For 19 crystals of space group R-3m that contain carbon, the density, Fermi velocity, mean nearest-neighbour distance and density of states near the Fermi level were calculated in VASP 6.6.1 with LDA. The results are tabulated here.

```
crystal,density (g/cm³),mean Fermi velocity (×10⁵ m/s),mean nearest-neighbour distance (Å),DOS within 0.2 eV of the Fermi level (states/eV per atom)
ScVC2,5.0,4.01,2.1158,0.2
Hf2CN,13.7,9.23,2.2588,0.2
Zr2CN,7.1,8.25,2.2944,0.3
HfWC2,14.7,6.31,2.2007,0.3
HfTaC2,14.0,7.47,2.2345,0.3
ZrWC2,11.1,6.08,2.2086,0.3
ZrTaC2,10.6,7.18,2.2439,0.3
Zr2CO,7.2,7.06,2.2735,0.3
Ti2CN,5.4,6.17,2.1094,0.3
Mo2BC,8.5,4.21,2.1561,0.3
Nb2BC,7.6,4.95,2.2362,0.4
TaC,12.2,2.89,1.7761,0.4
Ru2BC,9.6,4.96,2.1408,0.4
Zr2C,6.5,4.03,2.2698,0.5
Hf2C,13.1,4.08,2.2367,0.5
Mn2CO,6.8,3.23,1.9924,0.5
V2CO,6.1,4.13,2.0180,0.5
Fe2CO,7.1,1.92,1.9664,1.0
Cr2CO,6.5,2.04,1.9837,1.2
```

- Range of the mean nearest-neighbour distance: from 1.7761 Å for TaC to 2.2944 Å for Zr2CN.
- Where the Fermi velocity is higher, the mean nearest-neighbour distance is usually larger too.
- HfWC2 has a higher Fermi velocity than Zr2C (6.31 ×10⁵ m/s against 4.03 ×10⁵ m/s). Its mean nearest-neighbour distance is nevertheless smaller: 2.2007 Å against 2.2698 Å.
- Along Ti2CN 2.1094 Å, Zr2CN 2.2944 Å, Hf2CN 2.2588 Å, one element moves down its group, and the mean nearest-neighbour distance goes up at some steps and down at others.